### Computed surface energy, work function and mean nearest-neighbour distance for a set of films with (010) faces

The following table contains calculated values of surface energy, work function and mean nearest-neighbour distance for 7 films with (010) faces. The calculations were carried out in the unnamed plane-wave code with r2SCAN.

```
crystal          crystal structure    film  surface energy (J/m²)  work function (eV)  mean nearest-neighbour distance (Å)
ScZrGa2Ge2(010)               Amm2   5.8 Å                  1.248                 3.8                                 2.78
WMo(010)                      Imma   6.7 Å                  3.376                 4.8                                 2.67
Al3CoRhRu(010)                Amm2   4.1 Å                  2.533                 4.8                                 2.49
AlCu(010)                     C2/m   6.0 Å                  1.416                 4.7                                 2.48
NiPtSi2(010)                Pmn2_1   5.4 Å                  1.923                 5.1                                 2.31
NiPtSiGe(010)               P2_1/m   3.5 Å                  1.135                 4.7                                 2.27
LuRuB4(010)                   Pbam  11.4 Å                  3.093                 4.5                                 1.95
```

In this table, surface energy and mean nearest-neighbour distance are not related in any clear way. The smallest mean nearest-neighbour distance in this set, 1.95 Å, belongs to LuRuB4(010), and the largest mean nearest-neighbour distance, 2.78 Å, belongs to ScZrGa2Ge2(010).